For 15 crystals that contain bismuth I calculated the Debye temperature and maximum zone-centre phonon frequency without LO shift with PBE, running the calculations in GPAW 26.7.0. The table lists the results. Whether each of these crystals can be made is not something these calculations can tell. A few exist only on paper.

\begin{tabular}{lrrr}
\hline
crystal & structure & elastic Debye temperature (K) & max. phonon at Γ, no LO shift (cm⁻¹) \\
\hline
LaBi & rock salt & 182.5 & 101.9 \\
K3Bi & P6\_3/mmc & 131.2 & 123.3 \\
InBi & zinc blende & 138.7 & 133.7 \\
YBi & rock salt & 206.5 & 137.9 \\
NaBi & P4/mmm & 162.6 & 151.3 \\
YPdBi & half-Heusler & 232.8 & 152.4 \\
GaBi & zinc blende & 174.7 & 171.6 \\
Ga2InBi3 & I-4m2 & 156.1 & 175.4 \\
NiPdBi2 & P-3m1 & 194.6 & 185.4 \\
Li2ScBiS4 & C2/m & 301.9 & 306.0 \\
Al2BiAs & P-4m2 & 260.5 & 322.9 \\
LiMgBi & half-Heusler & 187.1 & 355.9 \\
Li6BiAs & P4/mmm & 327.9 & 402.9 \\
LaTiBiO6 & P312 & 367.8 & 614.3 \\
Ba2NbBiO6 & Fm-3m & 364.6 & 747.4 \\
\hline
\end{tabular}

As a rule, the maximum zone-centre phonon frequency without LO shift is higher where the Debye temperature is higher, though not in every case. Against this tendency, the maximum zone-centre phonon frequency without LO shift of YBi (137.9 cm⁻¹) is lower than that of Ga2InBi3 (175.4 cm⁻¹), although YBi has a higher Debye temperature (206.5 K against 156.1 K). The tendency likewise fails for YPdBi against LiMgBi. The Debye temperature is higher for YPdBi (232.8 K) than for LiMgBi (187.1 K), while the maximum zone-centre phonon frequency without LO shift is lower for YPdBi (152.4 cm⁻¹) than for LiMgBi (355.9 cm⁻¹).